### Table of band gaps for crystals that contain gallium

This table collects the band gaps of 16 crystals that contain gallium. The values come from LDA calculations carried out in GPAW with local orbitals. Relaxation of the structures was done separately, with PBE+D3(BJ), before the present calculations. The mean atomic mass is not a computed result. It follows from the chemical formula.

| crystal | structure | band gap (eV) | mean atomic mass (u) |
|---|---|---|---|
| VGaTe4 | P-6m2 | 0.00 | 105 |
| Al3Ga5Te8 | P3m1 | 0.27 | 91 |
| GaInSe2 | P-3m1 | 0.22 | 86 |
| GaInSe2 | P6_3mc | 0.20 | 86 |
| GaInSe2 | Cm | 0.19 | 86 |
| GaInSe2 | P-6m2 | 0.23 | 86 |
| Ga2In6Se5S3 | P3m1 | 0.25 | 82 |
| GaSe | P-6m2 | 0.57 | 74 |
| Ga4Se3S | P3m1 | 0.75 | 68 |
| Ga3InSe2S2 | P3m1 | 0.54 | 68 |
| Al3Ga5Se8 | P3m1 | 0.91 | 66 |
| VGaSe2O2 | P-6m2 | 0.00 | 52 |
| NbGaS4 | P2/m | 0.00 | 48 |
| GaAuH4 | Cmmm | 0.00 | 45 |
| Al3Ga5S8 | P3m1 | 1.09 | 43 |
| GaB3AsN3 | Pmm2 | 0.00 | 27 |

Knowing the mean atomic mass of a crystal in this table says little about its band gap. Dividing the table by whether the crystals contain aluminium gives 3 crystals with a mean band gap of 0.76 eV and a remainder with a mean of 0.23 eV. Replacing one element by the next member of its group lowers the band gap at each step: Al3Ga5S8 1.09 eV, Al3Ga5Se8 0.91 eV, Al3Ga5Te8 0.27 eV.